Below are calculated values of effective electron mass, density and band gap for 10 crystals of space group Cm. All calculations used r2SCAN in the unnamed code.

| crystal | electron mass (mₑ) | density (g/cm³) | band gap (eV) |
|---|---|---|---|
| La5ScO9 | 2.097 | 6.13 | 4.182 |
| AlGa2BiO6 | 0.853 | 6.57 | 2.491 |
| BaZr2PbO6 | 0.679 | 7.00 | 3.950 |
| YSc2Ga2InN6 | 0.471 | 6.17 | 1.778 |
| Zn2SnTe2Se | 0.450 | 5.36 | 0.357 |
| Ga4Te2Se3S | 0.385 | 4.70 | 2.080 |
| Ag10SbPS8 | 0.312 | 5.94 | 1.109 |
| CaInAgSe3 | 0.186 | 4.54 | 0.761 |
| Al4As2PN | 0.175 | 3.40 | 0.490 |
| Zn4Cd2Se3S3 | 0.146 | 4.94 | 1.587 |

The effective electron mass is largest for La5ScO9, at 2.097 mₑ, and smallest for Zn4Cd2Se3S3, at 0.146 mₑ. Crystals with a higher density mostly have a larger effective electron mass as well. The tendency does not hold for BaZr2PbO6 and La5ScO9. Although BaZr2PbO6 has the higher density, 7.00 g/cm³ against 6.13 g/cm³, its effective electron mass of 0.679 mₑ is smaller than the 2.097 mₑ of La5ScO9. Averaged over the 3 crystals that contain oxygen, the effective electron mass is 1.210 mₑ. Over the remaining crystals it is 0.304 mₑ. The density of La5ScO9, 6.13 g/cm³, is close to that of YSc2Ga2InN6, 6.17 g/cm³. Their effective electron masses differ clearly: 2.097 mₑ against 0.471 mₑ.